Table 1 lists the elastic constant C33, formation energy and elastic constant C12 of 15 crystals that contain silicon, calculated at the PBEsol level with SIESTA 5.4.2. The mean atomic mass is not a calculated quantity but follows directly from the chemical formula.

| crystal | structure | C33 (GPa) | formation energy (eV/atom) | C12 (GPa) | mean atomic mass (u) |
|---|---|---|---|---|---|
| SiGePb6O2 | P4/mmm | 109.16 | -0.1554 | 35 | 137.6 |
| SiGe2Pb | P-4m2 | 82.15 | 0.2286 | 27 | 95.1 |
| WSiGe | I4mm | 447.44 | -0.1837 | 135 | 94.9 |
| WSi2 | P6_222 | 442.64 | -0.3837 | 83 | 80.0 |
| Si3Pb | P-4m2 | 102.58 | 0.3093 | 28 | 72.9 |
| MgSiAs2 | I-42d | 67.57 | -0.2918 | 44 | 50.6 |
| SrSi2 | R-3m | 134.10 | -0.4123 | 37 | 47.9 |
| CaCuSi | P-62m | 151.26 | -0.3176 | 49 | 43.9 |
| SiSnC2 | R3m | 385.99 | 0.4410 | 81 | 42.7 |
| Si3Ge | R3m | 177.46 | 0.0137 | 46 | 39.2 |
| Sr2SiO4 | I4/mmm | 256.35 | -3.0757 | 90 | 38.2 |
| Si9Sn | I-4m2 | 140.82 | 0.0612 | 32 | 37.1 |
| LiCuSi | P-62m | 127.86 | -0.0988 | 87 | 32.9 |
| MgSiP2 | I-42d | 76.34 | -0.4009 | 52 | 28.6 |
| TiSiC2 | R3m | 364.61 | -0.0890 | 110 | 25.0 |

Crystals with a higher elastic constant C12 tend to have a higher elastic constant C33 as well. For MgSiP2 and Si9Sn, the trend does not hold: the elastic constant C12 is 52 GPa for MgSiP2 and 32 GPa for Si9Sn, whereas the elastic constant C33 is 76.34 GPa and 140.82 GPa, respectively, so the elastic constant C33 of MgSiP2 is lower. Averaged over the 3 crystals that contain lead, the elastic constant C12 is 30 GPa. The remaining ones average 70 GPa.